This section reports the mean nearest-neighbour distance, maximum zone-centre phonon frequency without LO shift, Young's modulus and density of 11 crystals that contain tin. The values were computed at the SevenNet-0 level using SevenNet.

| crystal | structure | mean nearest-neighbour distance (Å) | max. phonon at Γ, no LO shift (cm⁻¹) | Young's modulus (GPa) | density (g/cm³) |
|---|---|---|---|---|---|
| Mg2SiSnN4 | I-4 | 1.90 | 771.1 | 185.8 | 4.2 |
| Nb2SnO6 | P-3m1 | 2.09 | 714.6 | 161.5 | 6.2 |
| ZnCdSnO4 | Pmma | 2.06 | 631.7 | 115.5 | 6.4 |
| MoSnPbO6 | P312 | 2.04 | 694.6 | 75.4 | 6.3 |
| SnCO4 | P2 | 1.53 | 1348.2 | 68.9 | 4.8 |
| Cu2AuPd6Sn3 | Pmmm | 2.77 | 158.7 | 61.6 | 11.2 |
| ZnHgSn2O6 | R3 | 2.09 | 563.6 | 50.2 | 7.7 |
| CuAg5Sn2 | Pm | 2.91 | 147.2 | 32.6 | 9.3 |
| Ge4Sn3Pb | Amm2 | 2.69 | 187.6 | 28.6 | 5.7 |
| Mg6ZnSn | P4/mmm | 3.06 | 229.0 | 22.5 | 3.2 |
| Rb2SrSnBr6 | P2_1/c | 3.12 | 144.5 | 16.0 | 3.6 |

The table shows a tendency for the Young's modulus to decrease as the mean nearest-neighbour distance increases. Nb2SnO6 and SnCO4 run against this tendency. Nb2SnO6 has the larger mean nearest-neighbour distance (2.09 Å against 1.53 Å), yet its Young's modulus is higher (161.5 GPa against 68.9 GPa). The Young's modulus ranges from 16.0 GPa for Rb2SrSnBr6 to 185.8 GPa for Mg2SiSnN4.